### Minimum direct gaps across crystals that contain gold, computed values

This report covers 12 crystals that contain gold. Their minimum direct gaps were obtained from G0W0@PBE calculations carried out with VASP. Before these calculations, the structures had already been relaxed with PBEsol. Unlike the other columns, the mean atomic mass needs no calculation. It follows from the formula.

```
crystal        structure  mean atomic mass (u)  minimum direct gap (eV)
YAuO2           P6_3/mmc                  79.5                      3.7
RbAuSe              Cmcm                 120.5                      3.2
ScZr2AuO6           Pmm2                  52.0                      3.0
LiTa2AuO6             R3                  66.2                      2.9
CsAu3Se2           P-3m1                 147.0                      2.5
In2AuCl3           P-3m1                  88.8                      2.0
AuCSN             P6_3mc                  63.8                      1.9
AgAu3O2             R-3m                 121.8                      1.9
Zr2AuIrSn2           R3m                 134.8                      1.7
Zr2AuRhSn2           R3m                 120.0                      1.4
ScAuGe      half-Heusler                 104.9                      0.9
K3AuO              Pm-3m                  66.1                      0.9
```

For LiTa2AuO6 the mean atomic mass is 66.2 u, for K3AuO it is 66.1 u, almost the same. Their minimum direct gap, on the other hand, is 2.9 eV and 0.9 eV. We looked for a trend between the mean atomic mass and the minimum direct gap here and found none worth stating.